Calculated Young's modulus, density and elastic constant C12 of crystals of space group P3m1 that contain nitrogen

Here we collect 17 crystals of space group P3m1 that contain nitrogen. For each one the table gives the Young's modulus, density and elastic constant C12, calculated with PET-OMat-S using UPET.

| crystal | Young's modulus (GPa) | density (g/cm³) | C12 (GPa) |
|---|---|---|---|
| In3SbPN | 50 | 5.539 | 40.4 |
| GaIn2As2N | 73 | 5.623 | 40.1 |
| ScInPN | 79 | 4.292 | 71.5 |
| AlGa2InAs2N2 | 80 | 5.217 | 52.0 |
| GaIn2AsN2 | 91 | 6.075 | 64.1 |
| Sc4AlGa3N8 | 168 | 4.202 | 99.9 |
| EuSiN2 | 169 | 6.090 | 56.4 |
| Al2Ga2PN3 | 194 | 4.226 | 85.6 |
| Al3B3PN5 | 242 | 3.177 | 184.6 |
| TiTaNb4N6 | 246 | 8.742 | 179.5 |
| GaBPN | 271 | 4.325 | 72.6 |
| ZrTiTaN3 | 324 | 9.247 | 176.2 |
| AlGa2B3N6 | 333 | 4.538 | 171.6 |
| ZrHf4NbN6 | 340 | 11.682 | 156.9 |
| B3P2N | 346 | 3.052 | 110.7 |
| TaCr3CN3 | 450 | 8.952 | 100.0 |
| TaMo2CN2 | 476 | 10.831 | 199.6 |

Among these crystals, TaMo2CN2 has the highest elastic constant C12 (199.6 GPa) and GaIn2As2N the lowest (40.1 GPa). On the whole, a higher Young's modulus goes with a higher elastic constant C12 in this table. Expect some exceptions. Compare TaCr3CN3 with Al3B3PN5: TaCr3CN3 has a higher Young's modulus (450 GPa versus 242 GPa), and still its elastic constant C12 of 100.0 GPa is lower than the 184.6 GPa of Al3B3PN5. The mean elastic constant C12 is 53.6 GPa for the 5 crystals that contain indium and 132.8 GPa for all others.